The densities of states near the Fermi level shown here for 8 crystals that contain sulfur are calculated values. GPAW 26.7.0 was used, with r2SCAN as the method. Prior to these calculations, the structures were relaxed with PBE+D3(BJ). No calculation is needed for the mean atomic mass, which is given by the formula.

```
crystal    structure  DOS within 0.2 eV of the Fermi level (states/eV per atom)  mean atomic mass (u)
ReWTe3S         P3m1                                                      0.489                130.82
InAuSeS         P3m1                                                      0.144                105.71
HfReSe2S2      P-6m2                                                      0.384                 97.79
Sn2TeS3         P3m1                                                      0.218                 76.87
VBiS4          P-6m2                                                      0.504                 64.69
ZrGeSeS3        P3m1                                                      0.069                 56.50
VSeS           P-6m2                                                      0.238                 53.99
VS2        CdI2 type                                                      0.674                 38.35
```

In this table, density of states near the Fermi level and mean atomic mass do not appear to be related in any clear way. The 4 crystals that contain selenium have a mean density of states near the Fermi level of 0.209 states/eV per atom, the others one of 0.471 states/eV per atom. The highest density of states near the Fermi level in the table is found for VS2 (0.674 states/eV per atom), the lowest for ZrGeSeS3 (0.069 states/eV per atom).